**Table of surface energy and mean nearest-neighbour distance for films that contain iron**

Here you'll find 10 films that contain iron. For each, the surface energy and mean nearest-neighbour distance were calculated with EAM in LAMMPS 22 Jul 2025.

```
crystal         crystal structure    film  surface energy (J/m²)  mean nearest-neighbour distance (Å)
FePd3(111)             Cu3Au type   4.5 Å                  1.571                                 2.64
FeCoPt2(110)                 Pmmm   8.8 Å                  2.459                                 2.56
FeNiPt2(110)                 Pmmm   6.5 Å                  2.422                                 2.54
Fe3CoNiPd(010)               Amm2   5.5 Å                  1.725                                 2.51
FeCoPt(100)                  Imm2   3.9 Å                  2.744                                 2.49
Fe2CoCu(110)                 Pmmm   6.2 Å                  1.496                                 2.49
Fe2Ni3(001)                  Immm  19.0 Å                  1.956                                 2.48
FeNi6(100)                   C2/m  12.4 Å                  1.944                                 2.47
FeCo(11-20)                  R-3m   6.3 Å                  2.018                                 2.47
Fe3Co2Pd(100)                Cmmm   6.0 Å                  1.654                                 2.45
```

The surface energy ranges from 1.496 J/m² for Fe2CoCu(110) up to 2.744 J/m² for FeCoPt(100). In this table, the surface energy and the mean nearest-neighbour distance don't seem to be related in any clear way. For the 3 crystals that contain platinum, the mean surface energy comes to 2.542 J/m². The remaining crystals average 1.766 J/m².